The following table contains calculated values of the band gaps for 9 crystals of space group P4/mmm. The calculations were carried out in the unnamed plane-wave code with HSE06. Prior to these calculations, all structures were relaxed with PBEsol. The mean atomic mass is determined by the formula alone and does not come from the calculations.

\begin{tabular}{lrr}
\hline
crystal & mean atomic mass (u) & band gap (eV) \\
\hline
Co4Ni4CN & 50 & 0.00 \\
BaTi2SnO6 & 45 & 2.45 \\
FeNiPd2 & 82 & 0.00 \\
Lu4BiSbS4 & 116 & 0.00 \\
SrTi2SnO6 & 40 & 2.54 \\
BaNb2PbO6 & 63 & 0.00 \\
CaTi2SnO6 & 35 & 2.59 \\
BaSc2HfO6 & 50 & 2.85 \\
Ca2ZrTiO6 & 32 & 3.17 \\
\hline
\end{tabular}

A higher mean atomic mass tends to go with a smaller band gap in this table. An exception is found in BaSc2HfO6 and SrTi2SnO6: BaSc2HfO6 has the higher mean atomic mass of the two (50 u against 40 u), yet its band gap is larger than that of SrTi2SnO6 (2.85 eV against 2.54 eV). Along CaTi2SnO6 2.59 eV, SrTi2SnO6 2.54 eV, BaTi2SnO6 2.45 eV, where only one element moves down its group, each step is accompanied by a fall in the band gap. A mean band gap of 2.27 eV is found for the 6 crystals that contain oxygen, compared with 0.00 eV for the rest.